This entry collects 13 films that contain oxygen. For each one, the mean nearest-neighbour distance and surface energy were calculated with SevenNet-0, and the runs were done in SevenNet 0.13.0.

```
crystal         crystal structure    film  mean nearest-neighbour distance (Å)  surface energy (J/m²)
MgZnO2(11-20)                P3m1   9.8 Å                                1.950                    1.1
VO2(100)                 P4_2/mnm  11.5 Å                                1.850                    0.6
TiO2(100)                I4_1/amd   3.8 Å                                1.862                    0.4
ZnSnO3(001)                  C2/m  12.0 Å                                1.975                    0.6
MgTi2O5(001)                 Cmcm  15.2 Å                                1.869                    1.0
In2SiSnO7(010)                 Cm   4.4 Å                                1.863                    1.1
TiGeO4(001)                P2_1/c   7.4 Å                                1.864                    1.0
AlInO3(11-20)                 R3c   7.7 Å                                1.912                    1.0
Al2O3(11-20)                 R-3c   9.5 Å                                1.838                    1.8
ZrHfO4(010)                    Pc  10.1 Å                                2.069                    1.5
ZnO(10-10)               wurtzite   5.6 Å                                1.901                    0.8
Y2O3(11-20)                 P-3m1   7.3 Å                                2.181                    1.3
ZrO2(100)                  Pca2_1  10.5 Å                                2.040                    1.0
```

Of all entries, Al2O3(11-20) has the highest surface energy (1.8 J/m²) and TiO2(100) has the lowest surface energy (0.4 J/m²). There is no clear trend linking the surface energy to the mean nearest-neighbour distance in this set.